Calculated formation energy and lattice parameter b for crystals of space group Pmma that contain tungsten

The table lists formation energy and lattice parameter b for 6 crystals of space group Pmma that contain tungsten. All values were calculated at the HSE06 level with the unnamed code.

```
crystal	formation energy (eV/atom)	b (Å)
CoW	0.5100	2.6191
CuW	0.4807	2.6883
NiW	0.1997	2.6171
RuW	0.0991	2.8283
IrW	-0.3296	2.7574
VWB4	-0.4143	3.0945
```

In most cases, the larger the lattice parameter b, the lower the formation energy. The tendency does not hold for CoW compared with NiW. Although CoW has the larger lattice parameter b (2.6191 Å, against 2.6171 Å for NiW), its formation energy of 0.5100 eV/atom is higher than the 0.1997 eV/atom of NiW. Formation energy: maximum 0.5100 eV/atom for CoW, minimum -0.4143 eV/atom for VWB4.